Effective hole mass and minimum direct gap in a set of crystals that contain lead

Listed here are 7 crystals that contain lead with their effective hole mass and minimum direct gap, calculated at the LDA level using Quantum ESPRESSO. The crystal structures were relaxed beforehand with a different method, rev-vdW-DF2.

| crystal | hole mass (mₑ) | minimum direct gap (eV) |
|---|---|---|
| CaPbCl4 (P4/nmm) | 1.79 | 3.19 |
| VPb3PO8 (R3m) | 1.78 | 3.12 |
| SnPb2I6 (P3m1) | 0.96 | 1.83 |
| MgPbI4 (R-3m) | 0.92 | 1.76 |
| GePbO2 (P4/nmm) | 1.26 | 1.49 |
| Sr2Pb2SO3 (Fmm2) | 0.30 | 0.58 |
| SnPbSeS (Amm2) | 0.13 | 0.58 |

Where one crystal has a larger minimum direct gap than another, its effective hole mass is in most cases larger too. SnPb2I6 does not fit this tendency: its minimum direct gap is larger than that of GePbO2 (1.83 eV against 1.49 eV), yet its effective hole mass is smaller (0.96 mₑ against 1.26 mₑ).